For 11 films with (010) faces that contain arsenic, we calculated the band gap and electron affinity. The calculations used r2SCAN and were carried out in GPAW.

```json
[
  {"crystal": "Ga3In2As5(010)", "crystal structure": "Cm", "film": "8.2 Å", "band gap (eV)": 1.361, "electron affinity (eV)": 3.8},
  {"crystal": "AlIn2Sb2As(010)", "crystal structure": "Imm2", "film": "6.6 Å", "band gap (eV)": 0.525, "electron affinity (eV)": 4.4},
  {"crystal": "In3SbAsP(010)", "crystal structure": "Cm", "film": "6.6 Å", "band gap (eV)": 0.678, "electron affinity (eV)": 4.4},
  {"crystal": "RuAs4(010)", "crystal structure": "P2_1/c", "film": "10.2 Å", "band gap (eV)": 0.235, "electron affinity (eV)": 4.7},
  {"crystal": "In3Sb2As(010)", "crystal structure": "Imm2", "film": "20.3 Å", "band gap (eV)": 0.403, "electron affinity (eV)": 4.4},
  {"crystal": "Al2GaAs3(010)", "crystal structure": "Imm2", "film": "12.1 Å", "band gap (eV)": 1.402, "electron affinity (eV)": 4.0},
  {"crystal": "Al2AsN(010)", "crystal structure": "Cm", "film": "7.1 Å", "band gap (eV)": 0.917, "electron affinity (eV)": 3.7},
  {"crystal": "In3AsPN(010)", "crystal structure": "Cm", "film": "4.0 Å", "band gap (eV)": 1.882, "electron affinity (eV)": 3.6},
  {"crystal": "Al4As3P(010)", "crystal structure": "Cm", "film": "9.9 Å", "band gap (eV)": 2.042, "electron affinity (eV)": 3.7},
  {"crystal": "Al4SbAs3(010)", "crystal structure": "Cm", "film": "8.2 Å", "band gap (eV)": 1.370, "electron affinity (eV)": 4.1},
  {"crystal": "TaNbAsP(010)", "crystal structure": "Imm2", "film": "3.4 Å", "band gap (eV)": 0.168, "electron affinity (eV)": 4.9}
]
```

The electron affinity and the band gap mostly pull in opposite directions. A larger electron affinity usually comes with a smaller band gap. Al2GaAs3(010) and Al2AsN(010) break the pattern. The electron affinity of Al2GaAs3(010), 4.0 eV, is larger than the 3.7 eV of Al2AsN(010). Even so, its band gap is larger: 1.402 eV against 0.917 eV. The electron affinity spans a range from 3.6 eV for In3AsPN(010) to 4.9 eV for TaNbAsP(010).